This table lists the maximum shift of a host atom and outward shift of the neighbours of 12 point defects in crystals that contain copper. The values were calculated with EAM in LAMMPS 22 Jul 2025.

| crystal | crystal structure | defect | max. shift of a host atom (Å) | mean outward shift of neighbours (Å) |
|---|---|---|---|---|
| TaAlCu | Amm2 | Cu-on-Al antisite (next to 4 Al, 2 Cu and 6 Ta), cell of 36 atoms | 0.270 | -0.03 |
| CoCuAg2 | Cm | Cu vacancy (next to 5 Ag, 2 Co and 5 Cu), cell of 23 atoms | 0.140 | -0.04 |
| Cu4Pd | I4/m | Pd vacancy, cell of 29 atoms | 0.134 | -0.08 |
| CuW | P4/mmm | Cu-on-W antisite, −3% biaxial strain in the (001) plane, cell of 32 atoms | 0.128 | -0.04 |
| Al7Cu | C2/m | Cu-on-Al antisite (site 2 of 4), cell of 32 atoms | 0.105 | -0.04 |
| CuPt | R-3m | Pt vacancy, cell of 31 atoms | 0.074 | -0.07 |
| Al2Cu | Cmmm | Cu vacancy, cell of 35 atoms | 0.052 | -0.01 |
| CuAu6 | R-3m | Au-on-Cu antisite, cell of 28 atoms | 0.051 | 0.02 |
| Cu3Au | Cu3Au type | Au-on-Cu antisite, cell of 32 atoms | 0.044 | 0.04 |
| NiCu2 | Immm | Ni vacancy, cell of 26 atoms | 0.034 | -0.02 |
| CoCu | WC type | Cu-on-Co antisite, cell of 36 atoms | 0.011 | 0.01 |
| CoNiCu | P3m1 | Ni-on-Co antisite, cell of 27 atoms | 0.002 | 0.00 |

The outward shift of the neighbours ranges from -0.08 Å for the Pd vacancy in Cu4Pd to 0.04 Å for the Au-on-Cu antisite in Cu3Au. Crystals with a larger maximum shift of a host atom tend to have a smaller outward shift of the neighbours. This is a general trend and not a strict rule. Comparing the Cu-on-Al antisite in TaAlCu and the Pt vacancy in CuPt shows an exception. The maximum shift of a host atom is larger for the Cu-on-Al antisite in TaAlCu (0.270 Å) than for the Pt vacancy in CuPt (0.074 Å). The outward shift of the neighbours, however, is larger for the Cu-on-Al antisite in TaAlCu (-0.03 Å) than for the Pt vacancy in CuPt (-0.07 Å).